### Net spin moment per atom and density of states near the Fermi level of films that contain aluminium

Listed here are 6 films that contain aluminium with their net spin moment per atom and density of states near the Fermi level. The values come from calculations with HISS, run in the unnamed code. Structural relaxation preceded these calculations and was done with PBEsol.

| crystal | crystal structure | film | net moment per atom (μB) | DOS within 0.2 eV of the Fermi level (states/eV per atom) |
|---|---|---|---|---|
| AlFe4Si2(001) | – | 10 Å, Si at the surface | 1.58 | 0.219 |
| AlIn2Fe4(001) | – | 10 Å, In at the surface | 1.61 | 0.350 |
| MnAl(101) | P4/mmm | 10.7 Å | 1.86 | 0.278 |
| Al3Fe4(001) | – | 10 Å, Al at the surface | 1.49 | 0.259 |
| Al4Co3Ni2Ru3(100) | P2/m | 12.1 Å | 0.81 | 0.210 |
| AlGa2Fe4(001) | – | 10 Å, Ga at the surface | 1.50 | 0.244 |

In this set the density of states near the Fermi level is highest for AlIn2Fe4(001) (0.350 states/eV per atom) and lowest for Al4Co3Ni2Ru3(100) (0.210 states/eV per atom). A larger net spin moment per atom goes, on the whole, with a higher density of states near the Fermi level. Against the trend, AlFe4Si2(001) combines a larger net spin moment per atom than Al3Fe4(001) (1.58 μB versus 1.49 μB) with a lower density of states near the Fermi level (0.219 states/eV per atom versus 0.259 states/eV per atom). AlFe4Si2(001) and AlIn2Fe4(001) have nearly the same net spin moment per atom, 1.58 μB and 1.61 μB, but clearly different densities of states near the Fermi level, 0.219 states/eV per atom and 0.350 states/eV per atom.